Calculated elastic constant C11, elastic constant C12 and Young's modulus of crystals that contain nitrogen

For 10 crystals that contain nitrogen, the table gives the elastic constant C11, elastic constant C12 and Young's modulus. These are calculated values, obtained with PET-OMat-S in UPET.

```
crystal,C11 (GPa),C12 (GPa),Young's modulus (GPa)
Ta2MoCN2 (P-6m2),574,189.13,470.6
V6WN7 (R-3),425,201.85,273.4
TaMo3N4 (P-3m1),587,239.68,513.9
Sc2AlN3 (I4/mmm),410,52.24,365.3
TiTa2Nb2N5 (R-3m),390,178.73,236.9
Na2CaIN (P4/mmm),51,15.37,59.4
CdGeSbN (P3m1),100,37.18,56.6
Hf2RuN3 (I4/mmm),437,197.82,300.1
Zr3Hf2NbN6 (P3m1),458,143.97,353.5
Zr4TiN5 (R-3m),405,142.12,341.3
```

The elastic constant C11 spans a range from 51 GPa for Na2CaIN up to 587 GPa for TaMo3N4, which mark the lowest and highest values in the set. There is a general tendency for a higher elastic constant C11 to go with a higher Young's modulus. Do not expect it to hold for every pair. There are exceptions, V6WN7 among them. Its elastic constant C11 (425 GPa) is higher than that of Zr4TiN5 (405 GPa), while its Young's modulus (273.4 GPa) is lower than that of Zr4TiN5 (341.3 GPa). A further case is Hf2RuN3 compared with Sc2AlN3: Hf2RuN3 has a higher elastic constant C11, 437 GPa against 410 GPa, but a Young's modulus that is lower, 300.1 GPa against 365.3 GPa.